The table below lists the mean nearest-neighbour distance and elastic constant C12 of 10 crystals that contain tungsten. I calculated all values with PBEsol in the unnamed plane-wave code.

| crystal | mean nearest-neighbour distance (Å) | C12 (GPa) |
|---|---|---|
| VWSi4 (P4/mmm) | 2.5401 | 155.3 |
| NbNiWMo (F-43m) | 2.6801 | 235.4 |
| Ru8W (I4/mmm) | 2.6608 | 132.9 |
| AlNi2W (Heusler) | 2.5328 | 220.9 |
| TaRhWMo (F-43m) | 2.7220 | 241.1 |
| TaAl10W (P312) | 2.7537 | 63.5 |
| WO (Pm-3m) | 2.0499 | 197.1 |
| ScInW2O8 (P-3m1) | 1.8925 | 44.3 |
| WSi2 (P6_222) | 2.5609 | 86.6 |
| CoNi2W2Si4 (P3m1) | 2.3314 | 164.9 |

Knowing the elastic constant C12 of a crystal in this table tells me little about its mean nearest-neighbour distance. I find the largest mean nearest-neighbour distance for TaAl10W (2.7537 Å) and the smallest for ScInW2O8 (1.8925 Å).

I cannot tell from these calculations whether every crystal here can actually be made. Some of them are known only on paper.